Data: maximum shift of a host atom, defect formation energy and outward shift of the neighbours of nitrogen vacancies

The following 13 nitrogen vacancies are listed with their maximum shift of a host atom, defect formation energy and outward shift of the neighbours, as calculated in MACE with MACE-MPA-0.

| crystal | crystal structure | defect | max. shift of a host atom (Å) | defect formation energy (eV) | mean outward shift of neighbours (Å) |
|---|---|---|---|---|---|
| YSc2InN4 | R3m | N vacancy (next to 3 In and 3 Y), cell of 31 atoms | 0.1 | 1.948 | 0.021 |
| SiGe3Sn2N8 | C2/m | N vacancy (next to 1 Ge, 1 Si and 2 Sn), cell of 27 atoms | 0.4 | 1.556 | −0.029 |
| MgGeN2 | P3m1 | N vacancy (next to 3 Ge and 1 Mg), cell of 35 atoms | 0.1 | 1.720 | −0.064 |
| Sc5AlN6 | P2/m | N vacancy (site 3 of 4), cell of 23 atoms | 0.2 | 3.413 | 0.082 |
| ZrWN2 | P-6 | N vacancy, cell of 35 atoms | 0.4 | 0.828 | −0.098 |
| Nb6CN2 | P-3m1 | N vacancy, cell of 35 atoms | 0.0 | 2.560 | 0.014 |
| ZnSiN2 | R3m | N vacancy (next to 1 Si), cell of 27 atoms | 0.3 | 1.269 | −0.114 |
| ZrSi3Ge2N8 | Pm | N vacancy (site 8 of 8), cell of 41 atoms | 0.2 | 2.079 | −0.029 |
| Ni3N | P6_322 | N vacancy, cell of 23 atoms | 0.1 | 0.244 | −0.065 |
| ZrTiN2 | R-3m | N vacancy, cell of 27 atoms | 0.1 | 2.687 | 0.075 |
| Zr2SN2 | P6_3/mmc | N vacancy, cell of 29 atoms | 0.1 | 3.137 | 0.066 |
| Y2Sc2InN5 | C2/m | N vacancy (next to 2 Sc and 4 Y), cell of 29 atoms | 0.2 | 3.120 | 0.102 |
| YSc5N6 | P-3m1 | N vacancy (site 2 of 3), cell of 35 atoms | 0.2 | 2.954 | 0.144 |

Defect formation energy ranges from 0.244 eV for the N vacancy in Ni3N to 3.413 eV for the N vacancy in Sc5AlN6. In most cases, the higher the defect formation energy, the larger the outward shift of the neighbours. The N vacancy in Sc5AlN6 and the N vacancy in YSc5N6 depart from this. The defect formation energy of the N vacancy in Sc5AlN6 is higher (3.413 eV against 2.954 eV), but its outward shift of the neighbours is smaller (0.082 Å against 0.144 Å). The same departure occurs for the N vacancy in ZnSiN2 relative to the N vacancy in Ni3N: with defect formation energy at 1.269 eV against 0.244 eV, the outward shift of the neighbours of the N vacancy in ZnSiN2 is smaller, at −0.114 Å against −0.065 Å.